### Crystals that contain bromine: bulk modulus, band gap and shear modulus

The following data cover 7 crystals that contain bromine. Their bulk modulus, band gap and shear modulus were calculated with r2SCAN, using GPAW.

<table>
<tr><th>crystal</th><th>structure</th><th>bulk modulus (GPa)</th><th>band gap (eV)</th><th>shear modulus (GPa)</th></tr>
<tr><td>AgBr</td><td>rock salt</td><td>46</td><td>1.254</td><td>10</td></tr>
<tr><td>Mg4AsBr3Cl2</td><td>P-62m</td><td>35</td><td>2.696</td><td>12</td></tr>
<tr><td>Li2BrCl</td><td>P4/mmm</td><td>32</td><td>6.531</td><td>21</td></tr>
<tr><td>Li4IBr3</td><td>Pm-3m</td><td>28</td><td>5.604</td><td>18</td></tr>
<tr><td>Cs2AgAsBr6</td><td>Fm-3m</td><td>27</td><td>0.987</td><td>12</td></tr>
<tr><td>Na3LiBr4</td><td>Pm-3m</td><td>24</td><td>5.105</td><td>15</td></tr>
<tr><td>CsLiBr2</td><td>P4/nmm</td><td>16</td><td>4.968</td><td>7</td></tr>
</table>

On the whole, a higher shear modulus goes with a larger band gap. Compare Cs2AgAsBr6 with CsLiBr2: the shear modulus is 12 GPa for Cs2AgAsBr6 and 7 GPa for CsLiBr2, so higher for Cs2AgAsBr6, whereas the band gap of Cs2AgAsBr6, 0.987 eV, is smaller than that of CsLiBr2, 4.968 eV.